**Electron affinity, surface energy, minimum direct gap and ionisation energy of films that contain zinc**

What follows are the calculated electron affinity, surface energy, minimum direct gap and ionisation energy of 9 films that contain zinc. The method was r2SCAN, and the program was VASP 6.6.1.

| crystal | crystal structure | film | electron affinity (eV) | surface energy (J/m²) | minimum direct gap (eV) | ionisation energy (eV) |
|---|---|---|---|---|---|---|
| Zn2BeSeS2(010) | Imm2 | 16.7 Å | 2.9 | 0.575 | 3.2 | 6.1 |
| Zn2TeS(11-20) | R3m | 4.0 Å | 2.8 | 0.231 | 3.1 | 6.0 |
| ZnCdO2(11-20) | P3m1 | 10.1 Å | 4.8 | 0.800 | 1.0 | 5.8 |
| ZnCdTe2(11-20) | P3m1 | 11.0 Å | 3.5 | 0.222 | 2.1 | 5.5 |
| ZnCd4Te5(11-20) | R3m | 6.8 Å | 3.6 | 0.281 | 1.9 | 5.5 |
| Zn2HgTe3(11-20) | P3m1 | 8.8 Å | 3.8 | 0.218 | 1.6 | 5.4 |
| ZnSnSb2(110) | I-42d | 4.4 Å | 4.3 | 0.459 | 1.0 | 5.0 |
| MgZnO2(11-20) | P-6m2 | 5.2 Å | 3.2 | 1.278 | 2.8 | 5.0 |
| Mg4ZnO5(100) | C2/m | 4.3 Å | 3.7 | 3.309 | 0.8 | 4.5 |

The minimum direct gap and the electron affinity mostly pull in opposite directions. A larger minimum direct gap usually comes with a smaller electron affinity. ZnCdO2(11-20) and Mg4ZnO5(100) break the pattern. The minimum direct gap of ZnCdO2(11-20), 1.0 eV, is larger than the 0.8 eV of Mg4ZnO5(100). Even so, its electron affinity is larger: 4.8 eV against 3.7 eV. The minimum direct gap is largest for Zn2BeSeS2(010) (3.2 eV) and smallest for Mg4ZnO5(100) (0.8 eV).